## Poisson's ratio, density and Debye temperature, crystals that contain zinc

12 crystals that contain zinc with their Poisson's ratio, density and Debye temperature, calculated with PBEsol in VASP.

```
crystal,Poisson's ratio,density (g/cm³),elastic Debye temperature (K)
ZnAl2O4 (spinel),0.282,4.587,744
MgHfZnSnO6 (R3),0.293,7.085,511
Ca3ZnS4 (Pm-3m),0.246,3.101,430
Zn2BeS3 (R3m),0.295,3.723,417
Zn3TeSe2 (I-4m2),0.306,5.510,252
MgZnSe2 (P3m1),0.344,4.238,246
Zn5Te3Se2 (R3m),0.301,5.605,239
Zn3HgSe4 (P-43m),0.331,6.184,226
YZnPt (I4mm),0.380,10.395,214
MgZnCd2Se4 (Amm2),0.353,5.004,211
Zn2CdTe2Se (P3m1),0.324,5.705,204
MgZn2Cd2Te5 (Imm2),0.335,5.375,183
```

Debye temperature is highest for ZnAl2O4 (744 K) and lowest for MgZn2Cd2Te5 (183 K). Mostly, a crystal with a higher Poisson's ratio has a lower Debye temperature.

An exception is MgZnSe2: its Poisson's ratio is higher than that of Zn2CdTe2Se (0.344 against 0.324), yet its Debye temperature is higher (246 K against 204 K). Crystals that contain selenium (6 of them) average 230 K in Debye temperature, against 416 K for the others.